r2SCAN calculations with GPAW 26.7.0 were performed for 7 crystals of space group P3m1, and the resulting formation energies are given in the table. Unlike the other quantities, the mean atomic mass is fixed by the chemical formula and requires no calculation.

```
crystal     mean atomic mass (u)  formation energy (eV/atom)
NbMo3CN3                    54.3                     -0.6281
Al2Ga5Ge                    59.4                      0.1738
GePbC2                      76.0                      0.9847
TaW2Mo2C5                   80.1                     -0.2385
InAg4Au2Sn                 132.4                      0.0472
Si3Sn5                      84.7                      0.1984
Zr5Ge3PbC3                  76.4                     -0.1273
```

The highest formation energy is found for GePbC2 (0.9847 eV/atom), the lowest for NbMo3CN3 (-0.6281 eV/atom). For the crystals considered here, formation energy and mean atomic mass vary largely independently of each other. When the crystals are divided according to whether they contain germanium, mean formation energies of 0.3437 eV/atom (for the 3 that do) and -0.1552 eV/atom (for the others) are obtained.